# Data on films with (001) faces: electron affinity, ionisation energy and minimum direct gap

For 13 films with (001) faces, the electron affinity, ionisation energy and minimum direct gap given here were obtained from LAK calculations carried out with VASP 6.6.1. The calculations start from structures that had already been relaxed with PBEsol.

| crystal | crystal structure | film | electron affinity (eV) | ionisation energy (eV) | minimum direct gap (eV) |
|---|---|---|---|---|---|
| GeO2(001) | I4_1/amd | 11.4 Å | 6.4 | 6.90 | 0.70 |
| Ge3Sn3Se4O8(001) | – | 8 Å, Se at the surface | 5.1 | 5.63 | 0.84 |
| Li4NF(001) | I4_1/a | 9.8 Å | 1.6 | 2.57 | 1.04 |
| PbTe(001) | rock salt | 16.1 Å | 3.4 | 4.55 | 1.14 |
| InSe(001) | Pnnm | 10.3 Å | 4.5 | 5.54 | 1.14 |
| PbS(001) | rock salt | 14.7 Å | 3.1 | 4.43 | 1.30 |
| Ge2SnO6(001) | C2/c | 8.0 Å | 5.7 | 7.36 | 1.66 |
| NaMgAs(001) | P4/nmm | 14.2 Å | 1.5 | 3.19 | 1.70 |
| CdS(001) | rock salt | 13.6 Å | 4.5 | 5.38 | 2.36 |
| HfO2(001) | rutile | 4.8 Å | 2.3 | 5.12 | 2.84 |
| SnF2(001) | P4_12_12 | 10.2 Å | 2.5 | 5.62 | 3.15 |
| SrCO3(001) | Pnma | 4.2 Å | 0.9 | 5.31 | 4.38 |
| LiI(001) | rock salt | 5.9 Å | 1.3 | 6.40 | 5.25 |

The minimum direct gap ranges from 0.70 eV for GeO2(001) up to 5.25 eV for LiI(001). In general, a larger electron affinity goes along with a smaller minimum direct gap in this set.

This is not without exceptions. CdS(001), whose electron affinity of 4.5 eV is larger than that of Li4NF(001) (1.6 eV), has a minimum direct gap of 2.36 eV, which is larger than the 1.04 eV of Li4NF(001). Another case of this kind is found in SnF2(001) and NaMgAs(001). At 2.5 eV, the electron affinity of SnF2(001) is larger than the 1.5 eV of NaMgAs(001), but the minimum direct gap of SnF2(001), 3.15 eV, is larger than the 1.70 eV of NaMgAs(001). Taken separately, the 3 crystals that contain germanium average 1.07 eV in minimum direct gap, and the rest average 2.43 eV.